## Computed elastic constant C44, longitudinal speed of sound and shear modulus of selected crystals of four elements

This table gives the elastic constant C44, longitudinal speed of sound and shear modulus of 14 crystals of four elements, as obtained from MACE-MPA-0 calculations carried out in MACE 0.3.16. The mean atomic mass in the table is not a result of the calculations. It follows directly from the chemical formula.

```
crystal              C44 (GPa)  longitudinal speed of sound (km/s)  shear modulus (GPa)  mean atomic mass (u)
Ti3Nb3C2N4 (P3m1)          176                                 8.3                  138                 41.86
Zr2HfNbO8 (R-3m)           155                                 7.1                   88                 48.49
ZrTiCN (P4/mmm)            145                                 8.9                  166                 41.28
Fe2CoNi4Pd (P4/mmm)        125                                 5.9                   90                 63.98
ZrCoSi2Ge2 (R3m)            84                                 5.7                   57                 58.60
Na2TaNbO6 (P4/m)            80                                 6.9                  101                 41.58
Sr2HfTiO6 (P4mm)            76                                 6.3                   81                 49.76
KYHf2O6 (P4/mmm)            66                                 6.3                   84                 58.10
LuIn2BiO6 (P-3m1)           62                                 5.1                   52                 70.96
TaV2CN2 (P3m1)              36                                 6.5                   81                 53.81
SrPtTeO6 (P312)             32                                 4.9                   41                 56.25
Mg2ZnCdSe4 (I-42m)          26                                 4.1                   18                 67.79
Al3In2As3P2 (R3m)           26                                 5.3                   30                 59.73
Al2Ga3InSb6 (P3m1)          20                                 4.0                   24                 92.38
```

Looking down the table, one sees that the shear modulus mostly follows the longitudinal speed of sound: crystals with a higher longitudinal speed of sound usually have a higher shear modulus. A comparison of TaV2CN2 with Fe2CoNi4Pd runs against this tendency: TaV2CN2 has a higher longitudinal speed of sound (6.5 km/s against 5.9 km/s), and yet its shear modulus, 81 GPa, is lower than the 90 GPa of Fe2CoNi4Pd. For the 3 crystals that contain carbon, the mean shear modulus comes to 128 GPa. The other crystals give a mean of 61 GPa.